Calculated density of states near the Fermi level and distance to the site's neighbours for point defects in crystals that contain niobium

This table contains calculated values of density of states near the Fermi level and distance to the site's neighbours for 11 point defects in crystals that contain niobium. The calculations used r2SCAN and were carried out in VASP.

```
crystal,crystal structure,defect,DOS within 0.4 eV of the Fermi level (states/eV per atom),mean distance to neighbours (Å)
Nb3Te,Pm-3n,25% Se,0.52,2.900
Nb3Ir,Pm-3n,12.5% Pt,0.73,2.896
TiNbAl6,P4/mmm,"Sn-doped, cell of 32 atoms",0.28,2.887
Nb3Ga,Pm-3n,25% Al,1.19,2.886
NbAl10W,P312,10% Cd,0.43,2.876
TiTaNbAl9,Fmm2,11.1% In,0.25,2.869
Ti2NbVSi8,Pmm2,12.5% Ge,0.40,2.633
Hf3Ta2NbC6,Pmm2,8.33% N,0.21,2.311
HfNbAlC,P-3m1,25% Sc,0.37,2.277
HfNbCN,P3m1,11.1% W,0.20,2.196
Ta2NbN3,P3,"Mo-doped, cell of 36 atoms",0.15,2.024
```

Crystals with a higher density of states near the Fermi level mostly have a larger distance to the site's neighbours as well. The tendency does not hold for Nb3Ga with 25% Al compared with Nb3Te with 25% Se. Although the density of states near the Fermi level of Nb3Ga with 25% Al is higher (1.19 states/eV per atom against 0.52 states/eV per atom), its distance to the site's neighbours, 2.886 Å, is smaller than the 2.900 Å of Nb3Te with 25% Se.

Of all entries, Nb3Te with 25% Se has the largest distance to the site's neighbours, 2.900 Å, and Mo-doped Ta2NbN3 the smallest, 2.024 Å. The 3 crystals that contain carbon have a mean distance to the site's neighbours of 2.261 Å. The others have a mean of 2.746 Å.